**Films with (11-20) faces: calculated minimum direct gap, ionisation energy and electron affinity**

What follows is a table of 14 films with (11-20) faces with their minimum direct gap, ionisation energy and electron affinity, each value calculated with r2SCAN in VASP. Before these calculations, the structures were relaxed with PBEsol.

```
crystal,crystal structure,film,minimum direct gap (eV),ionisation energy (eV),electron affinity (eV)
AlBiO3(11-20),R3c,5.4 Å,3.028,4.653,1.9
YScAlN3(11-20),P3m1,9.5 Å,1.637,3.244,1.9
BN(11-20),wurtzite,10.2 Å,4.905,6.944,2.3
SrZn2Sb2(11-20),P-3m1,9.0 Å,1.046,3.906,2.9
Mg2SeS(11-20),R-3m,7.5 Å,2.095,5.375,3.3
Pb2TeSe(11-20),R-3m,4.4 Å,1.647,4.897,3.3
Ge(11-20),P6_3/mmc,"12.0 Å, H-capped",1.270,4.510,3.4
Ga3AsP2(11-20),P3m1,3.9 Å,2.267,5.664,3.7
Al5AsP2N2(11-20),R3m,7.1 Å,1.818,5.459,3.8
GaInAsP(11-20),R3m,8.1 Å,1.659,5.345,3.9
Cd5SeS4(11-20),R3m,6.2 Å,2.123,6.035,3.9
Pb2SeS(11-20),R-3m,10.6 Å,0.227,4.475,4.2
CoAgO2(11-20),R-3m,8.5 Å,0.508,4.775,4.3
LiInTe2(11-20),P3m1,11.3 Å,1.325,5.613,4.3
```

The ionisation energy ranges from 3.244 eV for YScAlN3(11-20) up to 6.944 eV for BN(11-20). The ionisation energy and the minimum direct gap broadly go together here, so that a higher ionisation energy usually comes with a larger minimum direct gap. LiInTe2(11-20) and AlBiO3(11-20) go against the trend. With an ionisation energy of 5.613 eV, LiInTe2(11-20) lies above AlBiO3(11-20) at 4.653 eV, while its minimum direct gap is smaller, at 1.325 eV against 3.028 eV. CoAgO2(11-20) and YScAlN3(11-20) go against it too, since CoAgO2(11-20) has the higher ionisation energy (4.775 eV against 3.244 eV) and yet its minimum direct gap is smaller than that of YScAlN3(11-20) (0.508 eV against 1.637 eV).